**Calculated lattice parameter a and density for crystals with the bcc structure**

The table lists the lattice parameter a and density of 7 crystals with the bcc structure, calculated with PBE0 in VASP.

```json
[
  {"crystal": "Sn", "a (Å)": 3.833, "density (g/cm³)": 7.00},
  {"crystal": "Sb", "a (Å)": 3.687, "density (g/cm³)": 8.06},
  {"crystal": "Zr", "a (Å)": 3.556, "density (g/cm³)": 6.74},
  {"crystal": "Ta", "a (Å)": 3.319, "density (g/cm³)": 16.44},
  {"crystal": "Au", "a (Å)": 3.281, "density (g/cm³)": 18.53},
  {"crystal": "W", "a (Å)": 3.153, "density (g/cm³)": 19.47},
  {"crystal": "Pd", "a (Å)": 3.101, "density (g/cm³)": 11.85}
]
```

- The largest lattice parameter a belongs to Sn and the smallest lattice parameter a to Pd.
- On the whole, the density falls as the lattice parameter a rises.
- For Au and Pd the order is different: Au has the larger lattice parameter a (3.281 Å versus 3.101 Å), while its density (18.53 g/cm³) is higher than that of Pd (11.85 g/cm³).